# Tabulated lattice parameter c, density, minimum direct gap and volume per atom of crystals of the NiAs type

This memo reports the lattice parameter c, density, minimum direct gap and volume per atom of 6 crystals of the NiAs type. All values were calculated with SCAN using VASP.

| crystal | c (Å) | density (g/cm³) | minimum direct gap (eV) | volume per atom (Å³) |
|---|---|---|---|---|
| CdSe | 6.621 | 6.8 | 0.5 | 23.202 |
| AlN | 4.829 | 4.1 | 6.0 | 8.357 |
| MgSe | 6.387 | 4.2 | 3.3 | 20.354 |
| GaN | 5.030 | 7.2 | 2.1 | 9.607 |
| LiI | 6.976 | 4.1 | 5.1 | 26.934 |
| PbTe | 7.902 | 8.0 | 0.3 | 34.897 |

Ordering the crystals by volume per atom gives exactly the same sequence as ordering them by lattice parameter c, without exception. The lattice parameter c ranges from 4.829 Å for AlN to 7.902 Å for PbTe.